**Defect formation energy, maximum shift of a host atom and outward shift of the neighbours of point defects in crystals that contain indium**

The table lists the defect formation energy, maximum shift of a host atom and outward shift of the neighbours of 12 point defects in crystals that contain indium, calculated with PBEsol in VASP.

```
crystal     crystal structure                                                                defect  defect formation energy (eV)  max. shift of a host atom (Å)  mean outward shift of neighbours (Å)
Li2InAg                 F-43m                                   Li-on-In antisite, cell of 32 atoms                          0.78                           0.06                                 -0.03
Sc3AlIn2N6                 Cm                   N vacancy (next to 4 In and 2 Sc), cell of 35 atoms                          2.14                           0.10                                  0.00
Hf2InC               P6_3/mmc                                          Hf vacancy, cell of 31 atoms                          5.55                           0.11                                  0.11
GaInP2                    R3m                                   Ga-on-In antisite, cell of 28 atoms                         -0.51                           0.15                                 -0.14
LiInO                  P4/mmm  O vacancy, −1.5% biaxial strain in the (001) plane, cell of 23 atoms                          1.94                           0.19                                  0.15
ScAlIn2O6                  R3                                   In-on-Al antisite, cell of 40 atoms                          4.15                           0.21                                  0.17
AlInCu2O4                R-3m                                          Al vacancy, cell of 31 atoms                          8.90                           0.23                                  0.22
Y3Sc2InN6                P2/m                                          Sc vacancy, cell of 23 atoms                          9.23                           0.25                                  0.20
InAlN2                   P3m1                            Al vacancy (site 1 of 2), cell of 31 atoms                          8.19                           0.29                                  0.26
GaInAs2                    Cm                            As vacancy (site 6 of 6), cell of 23 atoms                          1.91                           0.55                                 -0.28
Al3InAs3P                Amm2                  As vacancy (next to 3 Al and 1 In), cell of 31 atoms                          3.31                           0.83                                 -0.23
In4SbP3                 P-43m                                          In vacancy, cell of 31 atoms                          2.51                           2.22                                 -0.63
```

Crystals with a higher defect formation energy tend to have a larger outward shift of the neighbours as well. Despite a defect formation energy of 2.51 eV, higher than the 0.78 eV of the Li-on-In antisite in Li2InAg, the In vacancy in In4SbP3 has an outward shift of the neighbours of -0.63 Å, which is smaller than the -0.03 Å of the Li-on-In antisite in Li2InAg.

Likewise, the outward shift of the neighbours of the As vacancy in Al3InAs3P is smaller than that of the O vacancy in LiInO (-0.23 Å against 0.15 Å), even though the As vacancy in Al3InAs3P has the higher defect formation energy, 3.31 eV compared with 1.94 eV. The 3 crystals that contain nitrogen have a mean defect formation energy of 6.52 eV, the others 3.17 eV. The highest defect formation energy in the table belongs to the Sc vacancy in Y3Sc2InN6 (9.23 eV), the lowest to the Ga-on-In antisite in GaInP2 (-0.51 eV). All defects are taken as neutral. Their energies refer to atoms exchanged with the pure elements.